**Calculated band gap, longitudinal speed of sound and formation energy: crystals that contain selenium**

The table lists band gap, longitudinal speed of sound and formation energy for 7 crystals that contain selenium. All values were calculated with vdW-DF-C09 in SIESTA.

```
crystal            band gap (eV)  longitudinal speed of sound (km/s)  formation energy (eV/atom)
Ge3Te2Se (P3m1)             0.64                               4.130                     -0.1855
PdSe2 (Pa-3)                0.00                               4.134                     -0.2551
AlPSe4 (I-4)                0.94                               3.564                     -0.3613
Zn2TeSe (P3m1)              0.71                               4.148                     -0.4024
AlGaSe5 (I-4)               1.55                               3.630                     -0.4978
CsKCdSe2 (P-4m2)            0.79                               2.940                     -0.7577
Cs2HgSe (Heusler)           1.84                               2.493                     -0.9631
```

The longitudinal speed of sound ranges from 2.493 km/s for Cs2HgSe to 4.148 km/s for Zn2TeSe. In most pairs of crystals, the one with the larger band gap has the lower longitudinal speed of sound. Compare AlGaSe5 with CsKCdSe2. The band gap of AlGaSe5 is larger: 1.55 eV against 0.79 eV. The longitudinal speed of sound of AlGaSe5 is higher: 3.630 km/s against 2.940 km/s.